**Results for point defects in crystals that contain iodine: change in volume per atom and distance to the site's neighbours**

Below are 13 point defects in crystals that contain iodine with their change in volume per atom and distance to the site's neighbours, as calculated in MACE with MACE-MPA-0+D3(BJ).

```
crystal      crystal structure                                         defect  change in volume (%)  mean distance to neighbours (Å)
Sr2IN                     R-3m                      S-doped, cell of 28 atoms                 2.620                            2.897
SbI3Cl8                    P-1                                       11.1% Se                 0.109                            2.646
SbSeI                     Pnma                                       8.33% Te                -0.310                            2.909
SbSI                      Pnma                     Cl-doped, cell of 24 atoms                -0.148                            2.795
LiIO3                     P6_3                                        16.7% N                -0.202                            2.134
BiTeI                   P6_3mc                     Se-doped, cell of 24 atoms                -0.402                            2.940
CdI2                      P3m1                                       16.7% Se                -4.026                            2.790
AuI                   P4_2/ncm  25% Te, +3% biaxial strain in the (001) plane                -1.508                            2.556
Sb2SeSI2                P2_1/m                     Ti-doped, cell of 24 atoms                -0.277                            2.368
TiIN                      Pmmn                     Br-doped, cell of 24 atoms                -0.241                            2.621
CdHgI4                   P-4m2                                         25% Te                -1.038                            2.832
BiSI                      Pnma                     Cl-doped, cell of 24 atoms                -1.105                            2.899
Cd2Hg2I5Cl3               Pmm2                     Au-doped, cell of 24 atoms                -2.511                            2.746
```

The distance to the site's neighbours and the change in volume per atom show no obvious trend against each other in this set. For S-doped Sr2IN and Cl-doped BiSI the distance to the site's neighbours is nearly the same (2.897 Å vs. 2.899 Å), but the change in volume per atom differs noticeably (2.620 % vs. -1.105 %).